## Calculated substitution energy and distance to the site's neighbours for chlorine-doped crystals

The numbers below are calculated, not measured: substitution energy and distance to the site's neighbours for 9 chlorine-doped crystals, obtained with LDA in CP2K.

```
crystal    crystal structure                                                                defect  substitution energy (eV)  mean distance to neighbours (Å)
SnTe               rock salt                                            Cl-doped, cell of 32 atoms                    -0.254                           3.1126
MoTeSe                P6_3mc    Cl-doped, +1% biaxial strain in the (0001) plane, cell of 24 atoms                     0.399                           2.4796
Mo2TeSe2S               P3m1  Cl-doped, +1.6% biaxial strain in the (0001) plane, cell of 24 atoms                    -0.527                           2.4485
SnBiSbSe4                R3m                                            Cl-doped, cell of 28 atoms                    -0.340                           3.0563
Bi4Se3                  R-3m                                            Cl-doped, cell of 28 atoms                    -0.383                           2.9315
Ge2SeS3                    –                                     Cl-doped, sheet, cell of 36 atoms                    -1.230                           2.6479
Bi2Se                  P-3m1                                            Cl-doped, cell of 36 atoms                    -1.388                           3.1866
VInP2I2                P-6m2                                            Cl-doped, cell of 24 atoms                    -0.620                           2.7593
TiSn2Se5S               P3m1                                            Cl-doped, cell of 36 atoms                    -0.972                           2.7336
```

If you sort by distance to the site's neighbours, Cl-doped Bi2Se comes out on top with 3.1866 Å and Cl-doped Mo2TeSe2S at the bottom with 2.4485 Å. Distance to the site's neighbours and substitution energy don't seem to be connected in any obvious way here. Among the 3 crystals that contain bismuth, the mean distance to the site's neighbours is 3.0581 Å. The remaining crystals give 2.6969 Å. The defects are neutral, and their energies are for atoms exchanged with the pure elements.